**Point defects in crystals that contain antimony and their calculated maximum shift of a host atom and outward shift of the neighbours**

In a series of UPET calculations with PET-OMat-S, the maximum shift of a host atom and outward shift of the neighbours were determined for 17 point defects in crystals that contain antimony, and the table summarizes the outcome.

```
crystal      crystal structure                                                       defect  max. shift of a host atom (Å)  mean outward shift of neighbours (Å)
AlIn6Sb7                    R3                   Sb vacancy (site 3 of 3), cell of 41 atoms                            0.5                                 -0.24
Al3Ga2SbAs4                R3m                   As vacancy (site 2 of 4), cell of 29 atoms                            0.3                                 -0.19
KSbS2                     C2/c                           S-on-Sb antisite, cell of 32 atoms                            0.3                                 -0.15
AlInSbAs                   R3m                          Al-on-In antisite, cell of 28 atoms                            0.1                                 -0.14
Bi3SbTe6                     –     Sb-on-Te antisite (site 1 of 6), sheet, cell of 20 atoms                            0.1                                 -0.10
Li2BiSbO6                   R3                          Li-on-Bi antisite, cell of 40 atoms                            0.7                                 -0.08
LuNiSb            half-Heusler                                 Lu vacancy, cell of 23 atoms                            0.1                                  0.00
InBi2SbTe6                   –            Bi vacancy (site 1 of 2), sheet, cell of 19 atoms                            1.8                                  0.02
InNi2SbO6                   R3                          Sb-on-In antisite, cell of 40 atoms                            0.1                                  0.04
FeSbO4                    Cmmm          O vacancy (next to 2 Fe and 1 Sb), cell of 23 atoms                            0.2                                  0.05
Ga6Sb3AsP2                P3m1             Ga-on-P antisite (site 1 of 2), cell of 36 atoms                            0.1                                  0.05
Al2GaInSb4                P3m1                          In-on-Ga antisite, cell of 32 atoms                            0.2                                  0.11
Ga2InSb3                    Cm            In-on-Ga antisite (site 2 of 4), cell of 24 atoms                            0.1                                  0.11
ScNiSb            half-Heusler                          Sc-on-Ni antisite, cell of 24 atoms                            0.2                                  0.13
Al3InSb2As2               Pmm2  In-on-As antisite (next to 2 Al and 2 In), cell of 32 atoms                            0.2                                  0.14
PbSb2O6                  P-31m                          Pb-on-Sb antisite, cell of 27 atoms                            0.2                                  0.17
Al3In2SbAs4                 Cm            Sb-on-Al antisite (site 1 of 3), cell of 30 atoms                            0.3                                  0.26
```

In the present set, the outward shift of the neighbours varies without any clear dependence on the maximum shift of a host atom. The outward shift of the neighbours of the Sb-on-Al antisite in Al3In2SbAs4, 0.26 Å, is the largest in the set, whereas that of the Sb vacancy in AlIn6Sb7, -0.24 Å, is the smallest.